Listed here are 9 crystals of space group I4/m together with their effective electron mass and band gap, as calculated in SIESTA at the PBE level. Before these calculations, the structures had been relaxed using PBEsol. Mean atomic masses are taken from the chemical formula rather than from the calculations.

```
crystal    electron mass (mₑ)  band gap (eV)  mean atomic mass (u)
Cs5Br4Cl                0.364          4.606                   102
Sr2HfSnO6               0.386          4.163                    57
Sr2ZrSnO6               0.495          4.001                    48
Y2ScAlO6                0.812          3.410                    35
Sr2TiSnO6               0.596          3.007                    44
Ba2CaWO6                0.839          2.919                    59
HfSnPb2O6               0.308          2.356                    81
ZrHfPb2O6               0.301          2.152                    78
HfGeO3                  0.439          1.903                    60
```

No clear trend links the band gap to the mean atomic mass among these crystals. Splitting the table, the 4 crystals that contain hafnium give a mean band gap of 2.643 eV, while the others give 3.589 eV.

PBE tends to give band gaps below the measured values.